Results for crystals that contain silicon: density and mean nearest-neighbour distance

In this table you will find 12 crystals that contain silicon. I computed their density and mean nearest-neighbour distance with PBEsol, running GPAW. The mean atomic mass in the table is not a result of the calculations. It follows directly from the formula. Whether all of these crystals can actually be made is not something these calculations reveal, and some are known only on paper.

```json
[
  {"crystal": "NbSi7C8", "structure": "P3m1", "mean atomic mass (u)": 24.1, "density (g/cm³)": 3.70, "mean nearest-neighbour distance (Å)": 1.9039},
  {"crystal": "Ti3SiO8", "structure": "C2/m", "mean atomic mass (u)": 25.0, "density (g/cm³)": 4.25, "mean nearest-neighbour distance (Å)": 1.8554},
  {"crystal": "Si11Ge", "structure": "Cm", "mean atomic mass (u)": 31.8, "density (g/cm³)": 2.60, "mean nearest-neighbour distance (Å)": 2.3536},
  {"crystal": "Si12Ge3C", "structure": "I-4m2", "mean atomic mass (u)": 35.4, "density (g/cm³)": 3.07, "mean nearest-neighbour distance (Å)": 2.2365},
  {"crystal": "SiGeC", "structure": "P3m1", "mean atomic mass (u)": 37.6, "density (g/cm³)": 4.53, "mean nearest-neighbour distance (Å)": 2.0136},
  {"crystal": "Ti4Ni4Si3Ge", "structure": "Pm", "mean atomic mass (u)": 48.6, "density (g/cm³)": 6.20, "mean nearest-neighbour distance (Å)": 2.3872},
  {"crystal": "Co3RuSi4", "structure": "R3", "mean atomic mass (u)": 48.8, "density (g/cm³)": 7.16, "mean nearest-neighbour distance (Å)": 2.3139},
  {"crystal": "Si7Pb", "structure": "Amm2", "mean atomic mass (u)": 50.5, "density (g/cm³)": 3.80, "mean nearest-neighbour distance (Å)": 2.3861},
  {"crystal": "ZrHfSi2S2", "structure": "P4mm", "mean atomic mass (u)": 65.0, "density (g/cm³)": 6.58, "mean nearest-neighbour distance (Å)": 2.5808},
  {"crystal": "Ti2CoPtSi2", "structure": "P2_1/m", "mean atomic mass (u)": 67.7, "density (g/cm³)": 8.25, "mean nearest-neighbour distance (Å)": 2.3887},
  {"crystal": "FeWSi2", "structure": "Amm2", "mean atomic mass (u)": 74.0, "density (g/cm³)": 9.44, "mean nearest-neighbour distance (Å)": 2.3935},
  {"crystal": "TiPtSi", "structure": "Pnma", "mean atomic mass (u)": 90.3, "density (g/cm³)": 10.28, "mean nearest-neighbour distance (Å)": 2.4662}
]
```

On the whole, crystals with a larger mean nearest-neighbour distance also have a higher mean atomic mass, though the rule is not strict. Not every pair fits. For Si11Ge and SiGeC the mean nearest-neighbour distance is 2.3536 Å and 2.0136 Å, the mean atomic mass 31.8 u and 37.6 u, so Si11Ge has the lower mean atomic mass in spite of its larger mean nearest-neighbour distance.

Here is another case that does not fit. Compared with FeWSi2, ZrHfSi2S2 has the larger mean nearest-neighbour distance, 2.5808 Å against 2.3935 Å, and still its mean atomic mass is lower: 65.0 u as opposed to 74.0 u. At one end of the range in mean nearest-neighbour distance stands ZrHfSi2S2 with 2.5808 Å, at the other Ti3SiO8 with 1.8554 Å.